**Point defects in crystals that contain silicon: gap between filled and empty levels and maximum atomic spin moment**

For this part of the report, 16 point defects in crystals that contain silicon were calculated with r2SCAN in the unnamed plane-wave code, and their gap between filled and empty levels and maximum atomic spin moment are given in the table. For the geometry, structures that had previously been relaxed with PBEsol were used.

\begin{tabular}{lrrrr}
\hline
crystal & crystal structure & defect & gap between filled and empty levels (eV) & max. spin moment of an atom (μB) \\
\hline
ZnSiO3 & Cm & Si vacancy (5-fold site), cell of 29 atoms & 0.00 & 0.53 \\
ZnCdSi2O6 & R3 & Si vacancy (site 2 of 2), cell of 39 atoms & 0.00 & 0.46 \\
Si2SnO6 & C2 & In-doped, cell of 36 atoms & 0.00 & 0.12 \\
Si3CO8 & C2 & In-doped, cell of 48 atoms & 0.03 & 0.19 \\
TiNi4SiO8 & F-43m & Sb-doped, cell of 28 atoms & 0.03 & 1.63 \\
SiGeN2O & P2\_1 & Ga-doped, cell of 30 atoms & 0.03 & 0.17 \\
SiO2 & C222\_1 & B-doped, cell of 36 atoms & 0.04 & 0.21 \\
ZrHfSi2O8 & I-4m2 & Si vacancy (site 2 of 2), cell of 47 atoms & 0.08 & 0.82 \\
ZnSiN2 & R3m & Zn vacancy, cell of 27 atoms & 0.22 & 0.32 \\
ScInSi2O7 & C2 & Pb-doped, cell of 44 atoms & 0.44 & 0.16 \\
Si2GeN4 & Pm & Ge vacancy (site 2 of 2), cell of 41 atoms & 0.46 & 0.66 \\
SiGe5N8 & Cc & Ge vacancy (site 5 of 5), cell of 27 atoms & 0.53 & 0.70 \\
Si2GeO6 & C2 & Bi-doped, cell of 36 atoms & 0.81 & 0.16 \\
Ga4SiSnO10 & Amm2 & 10\% N & 0.86 & 0.63 \\
Si2CO6 & C2 & 12.5\% Sb & 1.06 & 0.18 \\
SiGeSnN4 & Pm & 12.5\% C & 1.14 & 0.45 \\
\hline
\end{tabular}

The largest maximum atomic spin moment in the table was found for Sb-doped TiNi4SiO8, at 1.63 μB, while the smallest maximum atomic spin moment was that of In-doped Si2SnO6, at 0.12 μB. Sorting the crystals by maximum atomic spin moment did not bring them into any recognisable order of gap between filled and empty levels.